**A table of formation energy, bulk modulus and Young's modulus for crystals that contain magnesium**

Here we have 10 crystals that contain magnesium, and for each one the table lists the formation energy, bulk modulus and Young's modulus, all calculated with SevenNet-l3i5+D3(BJ) in SevenNet.

```
crystal              formation energy (eV/atom)  bulk modulus (GPa)  Young's modulus (GPa)
MgCdH4O4 (C2/m)                           −1.41                  59                  82.94
Mg4ZnCdTe6 (Cm)                           −0.66                  40                  31.65
Li2MgSb2O7 (I4/mmm)                       −1.74                 111                 171.98
MgCdGe2O6 (R3)                            −1.85                 162                 182.87
MgZnSe2 (P3m1)                            −0.93                  54                  41.23
MgZn3F8 (Immm)                            −2.66                 102                  96.07
Mg4Si3GeN8 (P1)                           −1.18                 172                 244.68
MgZn4CdTe6 (Cm)                           −0.44                  46                  39.81
Mg3Cd3Se2S4 (Cm)                          −1.01                  74                  90.70
MgSiO3 (R3c)                              −2.72                 224                 315.16
```

- Of all the crystals here, MgZn4CdTe6 gives the highest formation energy, −0.44 eV/atom, and MgSiO3 the lowest formation energy, −2.72 eV/atom.
- Broadly, crystals with a higher bulk modulus have a lower formation energy, though not every pair follows this.
- Not every pair fits. With 172 GPa, Mg4Si3GeN8 has a higher bulk modulus than MgZn3F8 (102 GPa), and still its formation energy of −1.18 eV/atom is higher than that of MgZn3F8, −2.66 eV/atom.

Whether all of these crystals can be made is not something these calculations show, and some are known only on paper.